For 10 crystals that contain selenium, the table gives the mean nearest-neighbour distance, band gap and bulk modulus that r2SCAN+D3(BJ) calculations in the unnamed code yield.

```
crystal        structure  mean nearest-neighbour distance (Å)  band gap (eV)  bulk modulus (GPa)
H6Se4C13             P-1                                1.309          1.744               12.32
SeCO                 R3m                                1.339          4.322                6.79
Ga4TeSeS2           P3m1                                2.428          0.852               31.49
Zn3Hg3Te2Se3S       P31m                                2.492          0.415               55.27
ZnHgTeSe             R3m                                2.542          0.151               52.06
Hg3SeS2             Imm2                                2.569          0.000               58.20
ZrHf2TeSeS4           Cm                                2.589          0.870               31.23
InSbTeSe2            R3m                                2.834          0.430               34.70
Na7LiSe4           P-43m                                2.848          2.852               28.90
Bi2TeSe2              Cm                                2.926          0.469               30.40
```

Of all entries, SeCO has the largest band gap, at 4.322 eV, and Hg3SeS2 the smallest band gap, at 0.000 eV. As a rule, the band gap is smaller where the bulk modulus is higher. Compare Ga4TeSeS2 with Bi2TeSe2: the bulk modulus is 31.49 GPa for Ga4TeSeS2 and 30.40 GPa for Bi2TeSe2, while the band gap is 0.852 eV and 0.469 eV. So the crystal with the higher bulk modulus here has the larger band gap. If we average over the 6 crystals that contain tellurium, we obtain a band gap of 0.531 eV. The remaining crystals give 2.229 eV.